# Calculated gap between filled and empty levels, maximum shift of a host atom and defect formation energy of selenium vacancies

Listed below are the gap between filled and empty levels, maximum shift of a host atom and defect formation energy of 12 selenium vacancies. All values are calculated, with rVV10 as the method and the unnamed code as the program.

```
crystal	crystal structure	defect	gap between filled and empty levels (eV)	max. shift of a host atom (Å)	defect formation energy (eV)
WMoTe2Se2	P-6m2	Se vacancy, cell of 23 atoms	0.269	0.079	3.42
Ge4TeSeS2	Pm	Se vacancy, cell of 31 atoms	0.449	0.740	1.95
In3GeSbSe7	P3m1	Se vacancy (site 4 of 7), cell of 35 atoms	0.000	0.244	1.74
Ge2Sn2Se3S	Pm	Se vacancy (site 3 of 6), cell of 31 atoms	0.239	0.536	2.27
Bi2Sb2Te3Se3	R3m	Se vacancy (site 2 of 3), cell of 29 atoms	0.233	0.233	2.02
AlGa7Se5S3	P3m1	Se vacancy (site 1 of 5), cell of 47 atoms	0.556	0.325	3.13
W4Te3Se5	Cm	Se vacancy (site 3 of 5), cell of 23 atoms	0.403	0.191	2.98
GeSb2Te3Se	R3m	Se vacancy, −1.5% biaxial strain in the (0001) plane, cell of 27 atoms	0.123	0.157	1.49
Sn2SeS	Pmn2_1	Se vacancy, cell of 31 atoms	0.406	0.494	2.03
WSe2	P6_3/mmc	Se vacancy, cell of 23 atoms	0.532	0.106	2.21
GeSb2Te2Se2	R3m	Se vacancy (6-fold site), cell of 27 atoms	0.058	0.127	1.68
GeSnTeSe	Pm	Se vacancy (next to 3 Ge), cell of 31 atoms	0.360	0.845	2.08
```

At the upper end of the range, the Se vacancy in GeSnTeSe reaches a maximum shift of a host atom of 0.845 Å. At the lower end stands the Se vacancy in WMoTe2Se2, with 0.079 Å. For these crystals, maximum shift of a host atom and gap between filled and empty levels appear to vary independently of each other. For the 3 entries that contain tin, the mean maximum shift of a host atom amounts to 0.625 Å, as against 0.245 Å for the remainder. The defect energies are stated for neutral defects, with atoms exchanged with the pure elements.